For 9 crystals that contain phosphorus, the formation energy, mean nearest-neighbour distance and density given here were computed at the PBEsol level using GPAW. The mean atomic mass is not a calculated result but follows directly from the chemical formula.

<table>
<tr><th>crystal</th><th>structure</th><th>formation energy (eV/atom)</th><th>mean nearest-neighbour distance (Å)</th><th>mean atomic mass (u)</th><th>density (g/cm³)</th></tr>
<tr><td>In3As2P</td><td>C222</td><td>-0.207</td><td>2.581</td><td>87.5</td><td>5.4</td></tr>
<tr><td>TaNb5AsP5</td><td>Cm</td><td>-1.037</td><td>2.524</td><td>72.9</td><td>7.7</td></tr>
<tr><td>SrPd2P2</td><td>I4/mmm</td><td>-0.887</td><td>2.525</td><td>72.5</td><td>7.0</td></tr>
<tr><td>ZrZn4As2P2</td><td>P4/mmm</td><td>-0.273</td><td>2.455</td><td>62.7</td><td>5.4</td></tr>
<tr><td>Al2InSbP2</td><td>Cm</td><td>-0.308</td><td>2.441</td><td>58.7</td><td>4.0</td></tr>
<tr><td>TaCrP8</td><td>C2</td><td>-0.362</td><td>2.236</td><td>48.1</td><td>5.0</td></tr>
<tr><td>CoP</td><td>NiAs type</td><td>-0.605</td><td>2.273</td><td>45.0</td><td>6.4</td></tr>
<tr><td>Al3As2P</td><td>Cc</td><td>-0.478</td><td>2.404</td><td>43.6</td><td>3.3</td></tr>
<tr><td>Be2GeSnP4</td><td>I-4</td><td>-0.253</td><td>2.229</td><td>41.7</td><td>3.7</td></tr>
</table>

The mean nearest-neighbour distances and mean atomic masses broadly follow each other: where the mean nearest-neighbour distance is larger, the mean atomic mass is mostly higher too. Al3As2P and TaCrP8 run counter to this tendency. Al3As2P has the larger mean nearest-neighbour distance of the two, 2.404 Å against 2.236 Å, but a lower mean atomic mass, 43.6 u against 48.1 u. The largest mean nearest-neighbour distance in the table belongs to In3As2P (2.581 Å), and the smallest to Be2GeSnP4 (2.229 Å).

Not every crystal considered here is necessarily one that can be made, and calculations of this kind do not settle the question. Some exist only on paper.